**Table of density of states near the Fermi level and maximum atomic spin moment for point defects in crystals that contain nitrogen**

For 8 point defects in crystals that contain nitrogen, the density of states near the Fermi level and maximum atomic spin moment were calculated with PBE using GPAW, and the results are collected in the following table.

| crystal | crystal structure | defect | DOS within 0.4 eV of the Fermi level (states/eV per atom) | max. spin moment of an atom (μB) |
|---|---|---|---|---|
| ScV4N5 | P4/mmm | V vacancy, cell of 29 atoms | 0.494 | 0.4 |
| TiWCN | P3m1 | 11.1% Zr | 0.316 | 0.5 |
| Al3PN2 | P3m1 | Fe-doped, cell of 36 atoms | 0.128 | 3.2 |
| Ti2CrN3 | P-3m1 | 25% W | 0.462 | 2.3 |
| Fe3N | P6_322 | O interstitial, cell of 25 atoms | 0.879 | 2.3 |
| HfTi2CN2 | I4/mmm | V-doped, cell of 30 atoms | 0.372 | 0.9 |
| NbWCN | P3m1 | 16.7% Ti | 0.423 | 0.3 |
| TiCrCN | R3m | C vacancy, cell of 27 atoms | 0.582 | 1.9 |

The values of maximum atomic spin moment span the interval between NbWCN with 16.7% Ti, at 0.3 μB, and Fe-doped Al3PN2, at 3.2 μB. In this table, the density of states near the Fermi level and the maximum atomic spin moment show no clear relation to each other.